### Mean nearest-neighbour distance and density for a set of crystals that contain chromium

Below are calculated mean nearest-neighbour distance and density for 12 crystals that contain chromium. The calculations used PBE and ran in the unnamed code.

| crystal | mean nearest-neighbour distance (Å) | density (g/cm³) |
|---|---|---|
| Cr3FeC4 (Pmmm) | 2.030 | 6.35 |
| V2CrWN2 (P4mm) | 2.022 | 9.65 |
| MnCr2AuO4 (C2/m) | 1.993 | 7.33 |
| ZrTiCrN3 (I4mm) | 2.055 | 6.19 |
| MnCr2S4 (spinel) | 2.394 | 3.68 |
| CrAs (Pnma) | 2.473 | 6.63 |
| CrAlFeSb (P2_1) | 2.543 | 6.93 |
| CrTl2Pb2O6 (I4/mmm) | 2.238 | 9.52 |
| Ti2CrB2 (P4/mbm) | 2.124 | 5.25 |
| Cr2S3 (R-3) | 2.383 | 3.95 |
| Cr3Fe3Ge2 (P-6m2) | 2.492 | 8.05 |
| CrCuAs (P-62m) | 2.523 | 6.93 |

The density ranges from 3.68 g/cm³ for MnCr2S4 up to 9.65 g/cm³ for V2CrWN2. Does the density follow the mean nearest-neighbour distance here? Not in any clear way. Compare Cr3FeC4 and V2CrWN2. Their mean nearest-neighbour distance barely differs: 2.030 Å against 2.022 Å. Their density does: 6.35 g/cm³ against 9.65 g/cm³.